### Maximum gap near the Fermi level and maximum atomic spin moment of point defects in crystals that contain zinc

Using PBEsol in GPAW, we obtained the maximum gap near the Fermi level and maximum atomic spin moment of 9 point defects in crystals that contain zinc. The table shows them.

| crystal | crystal structure | defect | max. gap near the Fermi level (eV) | max. spin moment of an atom (μB) |
|---|---|---|---|---|
| ZnCr2O4 | spinel | Zn vacancy, cell of 27 atoms | 0.42 | 2.56 |
| ZnCl2 | I-42d | Ag-doped, cell of 30 atoms | 2.92 | 0.35 |
| ZnAl4CdO8 | Cm | Al vacancy (site 2 of 4), cell of 27 atoms | 1.96 | 0.25 |
| MgZnGeO4 | Imma | Mg vacancy, cell of 27 atoms | 2.06 | 0.23 |
| MgZn3O4 | Pm | 6.25% N | 1.04 | 0.18 |
| Sc2ZnSnO6 | R3 | Bi-doped, cell of 40 atoms | 1.95 | 0.16 |
| MgZnO2 | R-3m | Mg vacancy, cell of 27 atoms | 2.70 | 0.11 |
| K3ZnH5 | I4/mcm | Zn vacancy, cell of 35 atoms | 2.26 | 0.02 |
| HgZnTe2 | R3m | Zn vacancy, +2.4% biaxial strain in the (0001) plane, cell of 27 atoms | 0.22 | 0.00 |

No clear trend connects the maximum gap near the Fermi level with the maximum atomic spin moment in this set. The largest maximum atomic spin moment in the table belongs to the Zn vacancy in ZnCr2O4 (2.56 μB). The smallest maximum atomic spin moment belongs to the Zn vacancy in HgZnTe2 (0.00 μB).